SIESTA calculations with PBE provided the band gap and Poisson's ratio of the 16 crystals of three elements in the table.

```
crystal,structure,band gap (eV),Poisson's ratio
Zn2AgAu,Heusler,0.00,0.411
La3AlN,Pm-3m,0.00,0.233
Sc3AlC,Pm-3m,0.00,0.169
CdCuO2,P4/mmm,0.00,0.344
KCdF3,cubic perovskite,3.14,0.342
GaInSb2,R-3m,0.00,0.380
LiCoO2,R-3m,0.89,0.247
Rb2MnF6,Fm-3m,2.67,0.313
ZrNiSn,half-Heusler,0.54,0.255
Li2HfN2,P-3m1,1.86,0.156
Cs2WCl6,Fm-3m,0.00,0.295
TiNiSi,half-Heusler,0.78,0.259
La2ZnAu,P4/mmm,0.00,0.329
RuOsP4,P2_1/c,0.68,0.202
CuBiO3,R-3c,0.00,0.308
Mg3GaP,Pm-3m,0.00,0.297
```

The Poisson's ratio is highest for Zn2AgAu, at 0.411, and lowest for Li2HfN2, at 0.156. For these crystals, the band gap and the Poisson's ratio appear unrelated.